We compute the change in volume per atom, maximum atomic spin moment and maximum gap near the Fermi level of 8 point defects in crystals that contain caesium with PBEsol, using VASP, and collect the results in the table below.

| crystal | crystal structure | defect | change in volume (%) | max. spin moment of an atom (μB) | max. gap near the Fermi level (eV) |
|---|---|---|---|---|---|
| Cs2S3 | Cmc2_1 | 16.7% As | 5.0 | 0.26 | 0.56 |
| CsAgO | I4/mmm | P-doped, cell of 36 atoms | 3.8 | 0.27 | 0.89 |
| Cs2O | R-3m | 14.3% N | 3.2 | 0.59 | 0.36 |
| CsAuTe | Pmma | Sb-doped, −2.4% biaxial strain in the (001) plane, cell of 24 atoms | 0.4 | 0.22 | 0.68 |
| CsReO4 | I4_1/amd | Mo-doped, cell of 24 atoms | 0.2 | 0.20 | 3.96 |
| CsCdBr3 | P6_3/mmc | Au-doped, cell of 30 atoms | 0.2 | 0.35 | 1.54 |
| Cs3RbBr4 | Im-3m | Se-doped, cell of 32 atoms | 0.1 | 0.47 | 3.29 |
| Cs2LiInCl6 | Fm-3m | 16.7% O | −5.3 | 0.63 | 2.88 |

Of all entries, Mo-doped CsReO4 shows the largest maximum gap near the Fermi level, at 3.96 eV, while Cs2O with 14.3% N shows the smallest maximum gap near the Fermi level, at 0.36 eV. A larger maximum gap near the Fermi level mostly goes with a smaller change in volume per atom in this set. Compared with Cs2LiInCl6 with 16.7% O, Mo-doped CsReO4 has a larger maximum gap near the Fermi level (3.96 eV against 2.88 eV), yet a larger change in volume per atom (0.2 % against −5.3 %), contrary to the trend.